**Crystals that contain cobalt, calculated volume per atom and density**

For 11 crystals that contain cobalt, we calculated the volume per atom and density with MACE-MPA-0, using MACE. The results are collected in the table below. The mean atomic mass is listed for reference and follows from the formula, not from any calculation.

```
crystal      structure  volume per atom (Å³)  density (g/cm³)  mean atomic mass (u)
TiCo3Ir3Mo          Pm                 13.22            14.09                   112
FeCoNiPt          P4mm                 12.81            11.94                    92
Co2AgAu          P-6m2                 14.83            11.83                   106
Fe5Co3Pt2       P4/mmm                 12.65            11.11                    85
Co3Ni3Mo2         Pmmm                 11.74             9.63                    68
CoPdB             Ima2                 10.34             9.43                    59
Co3Ni3Si2Ge         Pm                 11.47             7.75                    54
AlFeCo2           Cmcm                 11.69             7.13                    50
CoNiSi2As2         R3m                 14.83             6.04                    54
CoNi2Si6        I4/mmm                 13.25             4.80                    38
CoAg2SnS4        I-42m                 22.73             4.76                    65
```

The largest volume per atom belongs to CoAg2SnS4, at 22.73 Å³. The smallest belongs to CoPdB, at 10.34 Å³. No clear tendency links the mean atomic mass to the volume per atom in this table. Not every crystal here is known to be makeable. Calculations of this kind cannot show that, and some of these crystals exist only on paper.